Crystals that contain tungsten: mean nearest-neighbour distance and formation energy

In SIESTA, with optB88-vdW, the mean nearest-neighbour distance and formation energy were calculated for 15 crystals that contain tungsten, and the table reports the results.

| crystal | structure | mean nearest-neighbour distance (Å) | formation energy (eV/atom) |
|---|---|---|---|
| Ta3Nb4W | Pmmm | 2.83 | -0.01 |
| Ta3Nb3W2 | Pmmm | 2.83 | -0.03 |
| Ta3W5 | Pmmm | 2.78 | -0.09 |
| NbAlW2 | Heusler | 2.77 | 0.14 |
| WMoTe4 | Cc | 2.77 | -0.08 |
| W2Mo2Te7Se | Pm | 2.75 | -0.15 |
| VW | CsCl type | 2.67 | -0.09 |
| WMoSi4 | Cmme | 2.62 | -0.26 |
| WMoSe4 | P-6m2 | 2.57 | -0.62 |
| WMoS4 | R3m | 2.43 | -1.18 |
| HfW3O8 | C2/m | 2.00 | -2.49 |
| ReWMoO9 | P3m1 | 1.89 | -2.15 |
| WMoO5 | I4mm | 1.88 | -2.07 |
| WSnO5 | I4mm | 1.87 | -1.77 |
| TiWO5 | I4mm | 1.86 | -2.63 |

Where the formation energy is higher, the mean nearest-neighbour distance is usually larger too. The tendency does not hold for WSnO5 and HfW3O8. Of the two, WSnO5 has the higher formation energy (-1.77 eV/atom against -2.49 eV/atom), while its mean nearest-neighbour distance is smaller: 1.87 Å against 2.00 Å. Another exception is NbAlW2 compared with Ta3Nb3W2. Although the formation energy of NbAlW2 is higher (0.14 eV/atom versus -0.03 eV/atom), its mean nearest-neighbour distance (2.77 Å) is smaller than that of Ta3Nb3W2 (2.83 Å). On average, the formation energy is -2.22 eV/atom for the 5 crystals that contain oxygen and -0.24 eV/atom for the rest.